The table below lists the Debye temperature and volume per atom of 7 crystals that contain scandium, as calculated with PET-OMAD-S in UPET 0.3.1. Unlike the other columns, the mean atomic mass was not calculated but derived from the formula.

| crystal | structure | elastic Debye temperature (K) | mean atomic mass (u) | volume per atom (Å³) |
|---|---|---|---|---|
| Sc4Ag3Rh | Im-3m | 297.4 | 75.79 | 18.383 |
| ScGaNi2 | Heusler | 347.4 | 58.02 | 13.231 |
| ScInN2 | Pmmn | 582.8 | 46.95 | 11.849 |
| ScAl2InN4 | R-3m | 767.5 | 33.72 | 10.054 |
| YSc2AlN4 | Cm | 752.9 | 32.73 | 11.338 |
| ScInSi2O7 | C2 | 576.8 | 29.81 | 11.783 |
| ScAlN2 | P4/mmm | 982.4 | 24.99 | 9.913 |

For most entries, a higher Debye temperature is accompanied by a smaller volume per atom. An exception is found in ScInN2 and ScInSi2O7: ScInN2 has the higher Debye temperature of the two (582.8 K against 576.8 K), yet its volume per atom is larger than that of ScInSi2O7 (11.849 Å³ against 11.783 Å³). A mean Debye temperature of 834.3 K is found for the 3 crystals that contain aluminium, compared with 451.1 K for the rest. It cannot be concluded from these calculations that all of the crystals listed can be made, since some exist only on paper.